Calculated lattice parameter a and formation energy across crystals of space group I-42m that contain oxygen

We computed lattice parameter a and formation energy with PBE in the unnamed code for 14 crystals of space group I-42m that contain oxygen, and the table gives the results.

```
crystal,a (Å),formation energy (eV/atom)
ZrHf3O8,5.1033,-3.40
Hf3TiO8,5.0504,-3.31
Zr3TiO8,5.0701,-3.30
BaCaHf2O6,5.7856,-3.29
LaLuAl2O6,5.3057,-3.21
ZrTi3O8,4.8819,-3.04
Zr3GeO8,5.0471,-2.97
Hf3SnO8,5.1087,-2.93
Zr3SnO8,5.1277,-2.91
SrHf2PbO6,5.8086,-2.91
BaCaSn2O6,5.7448,-2.15
BaSrRu2O6,5.6334,-1.75
SrRu2PbO6,5.5679,-1.35
VCu3O4,4.5860,-1.18
```

- At one end of the lattice parameter a range we find SrHf2PbO6 with 5.8086 Å, and at the other end VCu3O4 with 4.5860 Å.
- There is no obvious pattern linking the formation energy to the lattice parameter a in these results.
- Averaged over the 3 crystals that contain barium, the lattice parameter a is 5.7213 Å, compared with 5.1507 Å for the rest.